The table gives net spin moment per atom and maximum atomic orbital moment of 7 crystals that contain cobalt. These are calculated values, obtained with LDA+SOC in VASP. All geometries come from a prior relaxation with PBEsol. Mean atomic mass is included for reference. It is derived from the formula alone.

| crystal | net moment per atom (μB) | max. orbital moment of an atom (μB) | mean atomic mass (u) |
|---|---|---|---|
| Co3Ni2Pt (I4_1/amd) | 1.082 | 0.073 | 81.5 |
| Fe2CoPt (I4/mmm) | 1.616 | 0.073 | 91.4 |
| FeCo (CsCl type) | 2.164 | 0.066 | 57.4 |
| CoPt3 (Cu3Au type) | 0.636 | 0.056 | 161.0 |
| Fe2CoNi (I4/mmm) | 1.513 | 0.049 | 57.3 |
| Ti2Al5Co (P4/mmm) | 0.049 | 0.027 | 36.2 |
| TiCo3 (Cu3Au type) | 0.091 | 0.010 | 56.2 |

The trend is positive. Crystals whose net spin moment per atom is larger usually show a larger maximum atomic orbital moment. FeCo and Co3Ni2Pt go against this. FeCo has the larger net spin moment per atom (2.164 μB against 1.082 μB), yet its maximum atomic orbital moment is smaller: 0.066 μB against 0.073 μB. For crystals that contain iron (3 of them), the average net spin moment per atom is 1.764 μB. For the others it is 0.465 μB.